Crystals of space group P-3m1 and their Poisson's ratio, bulk modulus and Young's modulus

The table lists 11 crystals of space group P-3m1. For each, it gives the Poisson's ratio, bulk modulus and Young's modulus. All values were calculated with PET-OMat-S in UPET 0.3.1.

<table>
<tr><th>crystal</th><th>Poisson's ratio</th><th>bulk modulus (GPa)</th><th>Young's modulus (GPa)</th></tr>
<tr><td>ZrHf2WN4</td><td>0.29</td><td>254</td><td>322.4</td></tr>
<tr><td>Al2InN3</td><td>0.23</td><td>200</td><td>320.4</td></tr>
<tr><td>VCrP2</td><td>0.21</td><td>176</td><td>311.4</td></tr>
<tr><td>TiCrAlC</td><td>0.19</td><td>142</td><td>260.1</td></tr>
<tr><td>AlCo2Ge2</td><td>0.30</td><td>141</td><td>170.8</td></tr>
<tr><td>InBi2N3</td><td>0.33</td><td>137</td><td>141.6</td></tr>
<tr><td>CoPd2Si6</td><td>0.37</td><td>134</td><td>106.4</td></tr>
<tr><td>Sc3CoCu2</td><td>0.32</td><td>98</td><td>107.1</td></tr>
<tr><td>Sm2TeS2</td><td>0.33</td><td>58</td><td>58.5</td></tr>
<tr><td>Sn2PbSe2S</td><td>0.29</td><td>49</td><td>60.5</td></tr>
<tr><td>Ge2SnTe2Se</td><td>0.26</td><td>46</td><td>66.5</td></tr>
</table>

The top value of the Young's modulus belongs to ZrHf2WN4: 322.4 GPa. The bottom value belongs to Sm2TeS2: 58.5 GPa. The bulk modulus tends to follow the Young's modulus. Crystals whose Young's modulus is higher mostly have a bulk modulus that is higher. Not every pair fits. Ge2SnTe2Se has the higher Young's modulus, 66.5 GPa compared with 58.5 GPa for Sm2TeS2. Its bulk modulus, 46 GPa, is lower than the 58 GPa of Sm2TeS2. Consider the crystals that contain nitrogen. There are 3 of them. On average their Young's modulus is 261.5 GPa, against 142.7 GPa for the others.